The following table contains the mean nearest-neighbour distance, ionisation energy and band gap of 15 films that contain gallium. All values are calculated, using PBEsol in VASP.

\begin{tabular}{lrrrrr}
\hline
crystal & crystal structure & film & mean nearest-neighbour distance (Å) & ionisation energy (eV) & band gap (eV) \\
\hline
ScAlGaN3(110) & I4mm & 4.3 Å & 2.031 & 4.2 & 1.277 \\
GaAlN2(100) & Pmn2\_1 & 4.7 Å & 1.840 & 5.5 & 1.649 \\
Al3GaBiAs3(11-20) & R3m & 8.3 Å & 2.482 & 4.9 & 0.688 \\
GaAlP2(11-20) & P3m1 & 11.5 Å & 2.332 & 5.6 & 1.432 \\
GaP(10-10) & wurtzite & 16.6 Å & 2.327 & 5.2 & 1.290 \\
AlGa2N3(10-10) & – & 8 Å, Al at the surface & 1.851 & 5.5 & 1.804 \\
Ga2O3(10-11) & R-3c & 8.3 Å & 1.849 & 7.4 & 1.968 \\
Ga2In3Sb5(100) & C2 & 10.1 Å & 2.780 & 4.8 & 0.781 \\
Al3Ga2Sb5(11-20) & R3m & 8.7 Å & 2.652 & 4.7 & 0.581 \\
GaAl3N4(100) & Pmn2\_1 & 6.3 Å & 1.831 & 5.9 & 2.528 \\
GaN(11-20) & R-3m & 6.3 Å & 1.668 & 4.3 & 0.607 \\
AlGaO3(11-20) & R3m & 9.2 Å & 1.844 & 6.8 & 2.250 \\
CsGaSe3(010) & P2\_1/c & 19.2 Å & 2.629 & 4.3 & 1.762 \\
Al2Ga2GeO8(001) & C2/m & 15.2 Å & 1.825 & 6.8 & 1.450 \\
Ga3As2P(11-20) & P3m1 & 7.9 Å & 2.384 & 5.1 & 0.968 \\
\hline
\end{tabular}

- GaAl3N4(100) shows the largest band gap, 2.528 eV, whereas Al3Ga2Sb5(11-20) shows the smallest, 0.581 eV.
- Crystals with a larger band gap tend to have a higher ionisation energy as well.
- Comparing CsGaSe3(010) with Ga3As2P(11-20) gives a counterexample. The band gap is larger for CsGaSe3(010) (1.762 eV against 0.968 eV), while the ionisation energy is lower (4.3 eV against 5.1 eV).
- Likewise, ScAlGaN3(110) does not follow the tendency when set beside Al3GaBiAs3(11-20). Its band gap is larger (1.277 eV against 0.688 eV for Al3GaBiAs3(11-20)), and yet its ionisation energy (4.2 eV) is lower than that of Al3GaBiAs3(11-20) (4.9 eV).
- The 3 crystals that contain oxygen have a mean band gap of 1.889 eV, the remaining ones a mean of 1.281 eV.